Crystals that contain gallium: calculated minimum optical phonon frequency, basal-plane lattice thermal conductivity at 300 K and formation energy

Using r2SCAN in the unnamed code, we computed the minimum optical phonon frequency, basal-plane lattice thermal conductivity at 300 K and formation energy of 6 crystals that contain gallium. The table summarizes what came out.

\begin{tabular}{lrrrr}
\hline
crystal & structure & min. optical phonon at Γ (cm⁻¹) & basal-plane lattice thermal conductivity at 300 K (W/(m K)) & formation energy (eV/atom) \\
\hline
Sc2GaIn2N5 & R3m & 78 & 5.5 & -0.8373 \\
Al3GaInP5 & R3m & 54 & 45.8 & -0.6064 \\
AlGa4Sb5 & I-4m2 & 47 & 35.1 & -0.2367 \\
AlGa2In2P5 & R3m & 45 & 37.7 & -0.4731 \\
Ga3In2Sb5 & R3m & 29 & 12.7 & -0.2142 \\
GaCuHg2Se4 & I-4 & 29 & 1.1 & -0.4152 \\
\hline
\end{tabular}

Sorting by formation energy and by minimum optical phonon frequency gives broadly opposite orders, since crystals with a higher formation energy tend to have a lower minimum optical phonon frequency. A counterexample: AlGa4Sb5 (formation energy -0.2367 eV/atom, minimum optical phonon frequency 47 cm⁻¹) and AlGa2In2P5 (formation energy -0.4731 eV/atom, minimum optical phonon frequency 45 cm⁻¹). The formation energy of AlGa4Sb5 is higher, yet its minimum optical phonon frequency is higher.